**Calculated distance to the site's neighbours, density of states near the Fermi level and change in volume per atom of antimony-doped crystals**

For 18 antimony-doped crystals, we calculated distance to the site's neighbours, density of states near the Fermi level and change in volume per atom with r2SCAN in the unnamed code. The results are in the table.

| crystal | crystal structure | defect | mean distance to neighbours (Å) | DOS within 0.4 eV of the Fermi level (states/eV per atom) | change in volume (%) |
|---|---|---|---|---|---|
| FeGe | P2_13 | Sb-doped, cell of 32 atoms | 2.797 | 0.629 | 1.7 |
| BaRuO3 | P6_3/mmc | Sb-doped, cell of 30 atoms | 1.989 | 0.595 | 2.3 |
| RuO2 | Pa-3 | Sb-doped, cell of 24 atoms | 2.011 | 0.553 | 2.1 |
| Co3PdSi3Ge | R3 | Sb-doped, cell of 32 atoms | 2.714 | 0.389 | 2.1 |
| Cu3AsSe4 | I-42m | Sb-doped, cell of 32 atoms | 2.550 | 0.363 | 1.2 |
| WMoN2 | Pmc2_1 | Sb-doped, cell of 32 atoms | 2.370 | 0.354 | 2.7 |
| CuPdSi2Ge2 | R3m | Sb-doped, cell of 24 atoms | 2.863 | 0.327 | 3.2 |
| FeTe2 | Pnnm | Sb-doped, cell of 24 atoms | 2.579 | 0.324 | −0.5 |
| SnP | rock salt | Sb-doped, cell of 32 atoms | 2.783 | 0.312 | 0.3 |
| Y2Al3SiSn | Cm | Sb-doped, cell of 28 atoms | 2.980 | 0.265 | 0.0 |
| BaNb4O6 | P4/mmm | Sb-doped, cell of 33 atoms | 2.211 | 0.242 | 2.4 |
| CoSi2 | fluorite | Sb-doped, cell of 24 atoms | 2.653 | 0.206 | 7.2 |
| Pd2Si | P-62m | Sb-doped, cell of 27 atoms | 2.726 | 0.182 | 2.7 |
| Mo3Si5Ge | Fmm2 | Sb-doped, cell of 27 atoms | 2.714 | 0.157 | 2.8 |
| SiSn2Pb | P2_1/m | Sb-doped, cell of 32 atoms | 2.836 | 0.148 | 0.2 |
| Ta2NbN3 | P3 | Sb-doped, cell of 36 atoms | 2.201 | 0.120 | 1.1 |
| Ge11Pb | P3m1 | Sb-doped, cell of 48 atoms | 2.643 | 0.119 | −0.1 |
| Ge11Sn5 | Pmm2 | Sb-doped, cell of 32 atoms | 2.695 | 0.115 | 1.0 |

There is no clear trend between density of states near the Fermi level and change in volume per atom among these crystals.